The following table gives calculated values for 10 crystals that contain gallium. The band gap, density and mean nearest-neighbour distance were computed with r2SCAN, and all runs were performed with VASP 6.6.1.

| crystal | structure | band gap (eV) | density (g/cm³) | mean nearest-neighbour distance (Å) |
|---|---|---|---|---|
| GaIn2Te3 | Immm | 0.000 | 6.569 | 3.04 |
| Sc2GaInN4 | Pmmm | 0.776 | 6.056 | 2.20 |
| Ga3InO6 | Cm | 2.256 | 5.953 | 1.88 |
| AlGaInSb3 | I4mm | 0.000 | 5.870 | 2.75 |
| ScGaN2 | C2/m | 1.607 | 5.627 | 2.14 |
| GaInAsP | Ima2 | 0.676 | 4.980 | 2.45 |
| ScAl2GaO6 | Imm2 | 3.342 | 4.712 | 1.88 |
| Al3Ga3Sb2As3P | P31m | 1.242 | 4.502 | 2.45 |
| Ga4InP5 | Cm | 1.775 | 4.291 | 2.37 |
| Sc3Al3Ga2B4N12 | P3 | 2.189 | 3.980 | 1.73 |

The largest mean nearest-neighbour distance in the table belongs to GaIn2Te3 (3.04 Å), the smallest to Sc3Al3Ga2B4N12 (1.73 Å). Crystals with a larger band gap tend to have a smaller mean nearest-neighbour distance, although the relation is not strict. ScAl2GaO6 and Sc3Al3Ga2B4N12 form an exception: the larger band gap belongs to ScAl2GaO6 (3.342 eV, compared with 2.189 eV), whereas its mean nearest-neighbour distance (1.88 Å) is larger than that of Sc3Al3Ga2B4N12 (1.73 Å). These calculations leave open whether all of the crystals can actually be made, and some of them have so far existed only on paper.